This table lists 11 single layers. For each one it gives the mean nearest-neighbour distance and maximum atomic spin moment. All values were calculated with PBE in the unnamed plane-wave code.

```
crystal	mean nearest-neighbour distance (Å)	max. spin moment of an atom (μB)
V2Br3ClF2	2.2417	1.57
V2Br3Cl2F	2.2847	1.55
Cr2SiGeSe6	2.3909	2.86
Cr4Si2GeSnSe12	2.4225	2.87
TiCl3	2.4273	0.78
CoCl2	2.4407	2.51
Fe2AsPTe6	2.5085	0.07
TaVMo2Se8	2.5308	0.38
HfVSiGeTe8	2.6933	1.20
MnBr2	2.7040	4.44
VBiTe3	2.8867	2.06
```

Compare the mean nearest-neighbour distance with the maximum atomic spin moment. There's no clear pattern in this table. Which crystal has the largest maximum atomic spin moment? That's MnBr2, at 4.44 μB. The smallest belongs to Fe2AsPTe6, at 0.07 μB.